### Computed formation energy, minimum optical phonon frequency and mean nearest-neighbour distance for crystals of space group R3m

Below are PBE values of formation energy, minimum optical phonon frequency and mean nearest-neighbour distance for 10 crystals of space group R3m, all calculated with VASP.

```json
[
  {"crystal": "VTlC2", "formation energy (eV/atom)": 0.944, "min. optical phonon at Γ (cm⁻¹)": 104.13, "mean nearest-neighbour distance (Å)": 1.980},
  {"crystal": "MgZn3CdO5", "formation energy (eV/atom)": -1.562, "min. optical phonon at Γ (cm⁻¹)": 39.06, "mean nearest-neighbour distance (Å)": 2.010},
  {"crystal": "YSc2AlN4", "formation energy (eV/atom)": -1.575, "min. optical phonon at Γ (cm⁻¹)": 116.70, "mean nearest-neighbour distance (Å)": 2.236},
  {"crystal": "In2CS", "formation energy (eV/atom)": 0.244, "min. optical phonon at Γ (cm⁻¹)": 66.30, "mean nearest-neighbour distance (Å)": 2.299},
  {"crystal": "ZnS", "formation energy (eV/atom)": -0.803, "min. optical phonon at Γ (cm⁻¹)": 42.62, "mean nearest-neighbour distance (Å)": 2.357},
  {"crystal": "MgHgS2", "formation energy (eV/atom)": -0.760, "min. optical phonon at Γ (cm⁻¹)": 46.14, "mean nearest-neighbour distance (Å)": 2.501},
  {"crystal": "Al2Ga3BiAs4", "formation energy (eV/atom)": -0.278, "min. optical phonon at Γ (cm⁻¹)": 29.72, "mean nearest-neighbour distance (Å)": 2.514},
  {"crystal": "TaNbMo3", "formation energy (eV/atom)": -0.142, "min. optical phonon at Γ (cm⁻¹)": 165.30, "mean nearest-neighbour distance (Å)": 2.754},
  {"crystal": "Y2Pt2BiSb", "formation energy (eV/atom)": -1.127, "min. optical phonon at Γ (cm⁻¹)": 61.81, "mean nearest-neighbour distance (Å)": 2.858},
  {"crystal": "NaBiTeSe", "formation energy (eV/atom)": -0.638, "min. optical phonon at Γ (cm⁻¹)": 68.20, "mean nearest-neighbour distance (Å)": 3.053}
]
```

Of all entries, TaNbMo3 has the highest minimum optical phonon frequency, at 165.30 cm⁻¹, and Al2Ga3BiAs4 the lowest minimum optical phonon frequency, at 29.72 cm⁻¹. The table shows no clear relation between minimum optical phonon frequency and formation energy. Such calculations leave open whether all of these crystals can be made. Several are so far only on paper.